This brief covers 20 films that contain tantalum. For each, it gives work function and density of states near the Fermi level. The values come from rev-vdW-DF2 calculations run in CP2K. Before these calculations, each structure was relaxed with PBEsol.

\begin{tabular}{lrrrr}
\hline
crystal & crystal structure & film & work function (eV) & DOS within 0.2 eV of the Fermi level (states/eV per atom) \\
\hline
HfTaCN(11-20) & R3m & 9.5 Å & 3.805 & 0.308 \\
TaB2(11-20) & P6/mmm & 6.2 Å & 5.145 & 0.215 \\
HfTa2C3(001) & Cmcm & 6.7 Å & 3.598 & 0.239 \\
Hf3Ta2NbSi4(100) & – & 14 Å, Nb at the surface & 4.541 & 0.745 \\
TaW(100) & – & 11 Å, W at the surface & 4.273 & 0.954 \\
Ta3WC2(10-10) & – & 11 Å, W at the surface & 4.272 & 0.572 \\
Hf3TaAl4(110) & – & 12 Å, Ta at the surface & 4.147 & 0.689 \\
Ta7Ru2W5(100) & – & 11 Å, Ru at the surface & 4.245 & 0.860 \\
TaNbN(11-20) & P3m1 & 4.6 Å & 3.800 & 0.775 \\
Ta2C(10-10) & CdI2 type & 5.4 Å & 3.943 & 0.969 \\
Ta7Nb2W5(100) & – & 11 Å, Nb at the surface & 4.050 & 1.153 \\
Ta2Mo2AsP3(010) & Cm & 8.3 Å & 4.875 & 0.598 \\
TaNbN2(100) & Imm2 & 7.3 Å & 4.480 & 0.511 \\
HfTaNbC3(010) & Imm2 & 6.7 Å & 3.743 & 0.218 \\
TaNb2C3(010) & Immm & 6.7 Å & 3.941 & 0.410 \\
Ta7Al2W5(100) & – & 11 Å, Al at the surface & 3.767 & 0.672 \\
Zr4TaC5(110) & I4/mmm & 6.9 Å & 4.014 & 0.161 \\
Ta3CN2(010) & Amm2 & 13.7 Å & 4.697 & 0.361 \\
Ta3NbC2(10-10) & – & 11 Å, Nb at the surface & 3.426 & 0.571 \\
Ta2NbC3(10-10) & P-3m1 & 10.9 Å & 4.568 & 0.418 \\
\hline
\end{tabular}

In this set, the density of states near the Fermi level does not follow the work function in any clear way.